## Films that contain platinum: ionisation energy, surface energy and electron affinity

For 16 films that contain platinum, the table gives the ionisation energy, surface energy and electron affinity as calculated with r2SCAN in GPAW.

| crystal | crystal structure | film | ionisation energy (eV) | surface energy (J/m²) | electron affinity (eV) |
|---|---|---|---|---|---|
| Rb2PtI6(111) | Fm-3m | 6.4 Å | 5.78 | 0.07 | 4.64 |
| Cs2PtI6(111) | Fm-3m | 19.5 Å | 5.64 | 0.08 | 4.77 |
| K2PtBr6(111) | Fm-3m | 17.3 Å | 6.52 | 0.08 | 5.07 |
| Cs2PtBr6(110) | Fm-3m | 11.3 Å | 6.60 | 0.12 | 5.04 |
| Cs2PtF6(110) | Fm-3m | 12.7 Å | 6.93 | 0.15 | 3.95 |
| Na2PtH6(111) | Fm-3m | 12.5 Å | 6.03 | 0.21 | 1.84 |
| Rb2PtC2(11-20) | P-3m1 | 5.5 Å | 1.07 | 0.27 | 0.32 |
| Cs2PtC2(11-20) | P-3m1 | 11.5 Å | 1.84 | 0.29 | 0.72 |
| K2PtC2(11-20) | P-3m1 | 5.1 Å | 1.26 | 0.32 | 0.35 |
| PtSnSe(001) | P2_13 | 6.4 Å | 5.44 | 0.42 | 4.59 |
| Na2PtC2(11-20) | P-3m1 | 6.8 Å | 3.68 | 0.52 | 3.53 |
| PdPtAs4(001) | P2_1/c | 6.0 Å | 5.12 | 0.90 | 4.84 |
| PtS(101) | P4_2/mmc | 18.1 Å | 5.62 | 0.91 | 4.95 |
| YPtBi(110) | half-Heusler | 4.8 Å | 3.47 | 1.05 | 3.36 |
| Ti2PdPtSi2(100) | Pmn2_1 | 3.8 Å | 4.56 | 2.11 | 4.46 |
| ZrTiPt2Si2(100) | Pmn2_1 | 3.8 Å | 4.36 | 2.19 | 4.34 |

K2PtBr6(111) has the largest electron affinity in the table, 5.07 eV, and Rb2PtC2(11-20) the smallest electron affinity, 0.32 eV. Where the electron affinity is larger, the ionisation energy is usually higher too. PdPtAs4(001) goes against this: its electron affinity is larger than that of Cs2PtF6(110) (4.84 eV against 3.95 eV), yet its ionisation energy is lower (5.12 eV against 6.93 eV). Likewise, Ti2PdPtSi2(100) has a larger electron affinity than Na2PtH6(111) (4.46 eV against 1.84 eV), yet its ionisation energy is lower, at 4.56 eV against 6.03 eV.